The lattice parameter c and band gap given below for 7 crystals of space group Pmn2_1 that contain phosphorus come from calculations with PBE in the unnamed code. PBE usually gives band gaps smaller than those measured.

| crystal | c (Å) | band gap (eV) |
|---|---|---|
| GaInP2 | 5.725 | 0.812 |
| Ru2SbP | 6.268 | 0.000 |
| WBiP | 6.204 | 0.000 |
| GaAlP2 | 5.506 | 1.647 |
| OsSbP | 6.339 | 0.347 |
| OsBiP | 6.465 | 0.000 |
| OsAsP | 6.089 | 0.734 |

On the whole, crystals with a larger lattice parameter c tend to have a smaller band gap, although the trend is not without exceptions. OsSbP and WBiP run against this tendency. Although the lattice parameter c of OsSbP is larger, 6.339 Å as against 6.204 Å, its band gap (0.347 eV) is larger than that of WBiP (0.000 eV). Going down the group in the series OsAsP 0.734 eV, OsSbP 0.347 eV, OsBiP 0.000 eV, the band gap falls at every step.